Calculations with VASP 6.6.1 at the LDA level have now been completed for 6 crystals of space group Cmm2 that contain oxygen, and the table gives their band gaps. These results rest on structures relaxed earlier with PBE. Mean atomic masses were taken from the formulas, not from the calculations.

\begin{tabular}{lrr}
\hline
crystal & band gap (eV) & mean atomic mass (u) \\
\hline
ZrHfSi2O8 & 2.73 & 38 \\
ZrHfSn2O8 & 2.36 & 53 \\
ZrHfGe2O8 & 2.18 & 45 \\
ZrHfTi2O8 & 2.18 & 41 \\
NbIr2RuO8 & 0.00 & 59 \\
HfTiW2O8 & 0.00 & 60 \\
\hline
\end{tabular}

Going down the group in ZrHfSi2O8 2.73 eV, ZrHfGe2O8 2.18 eV, ZrHfSn2O8 2.36 eV, the band gap does not change in one direction only. Crystals with a larger band gap mostly have a lower mean atomic mass, though not in every case. For ZrHfSn2O8 and ZrHfTi2O8, things go the other way: ZrHfSn2O8 leads in band gap with 2.36 eV against 2.18 eV, but its mean atomic mass is higher, at 53 u compared with 41 u.